**Crystals of space group Fd-3m and their calculated band gap and formation energy**

In the table below are the band gap and formation energy of 6 crystals of space group Fd-3m. These values were not taken from elsewhere but calculated by us with LDA in GPAW. No calculation stands behind the mean atomic mass, which we obtained from the formula of each crystal.

```
crystal  band gap (eV)  formation energy (eV/atom)  mean atomic mass (u)
ScAlN2           0.689                      -1.877                    25
MgZnO2           2.949                      -2.326                    30
CsAlS2           1.843                      -1.155                    56
LiCd             0.000                      -0.298                    60
AlAg             0.000                       0.078                    67
TaNbC2           0.000                      -0.681                    74
```

Among these crystals, AlAg has the highest formation energy, at 0.078 eV/atom, while MgZnO2 has the lowest, at -2.326 eV/atom. In most cases, the crystals whose band gap is larger are those whose formation energy is lower. The comparison between CsAlS2 and ScAlN2 runs the other way. Although the band gap of CsAlS2 is larger, at 1.843 eV against 0.689 eV, its formation energy is higher, at -1.155 eV/atom against -1.877 eV/atom.

It is worth recalling that LDA tends to give band gaps below the measured values.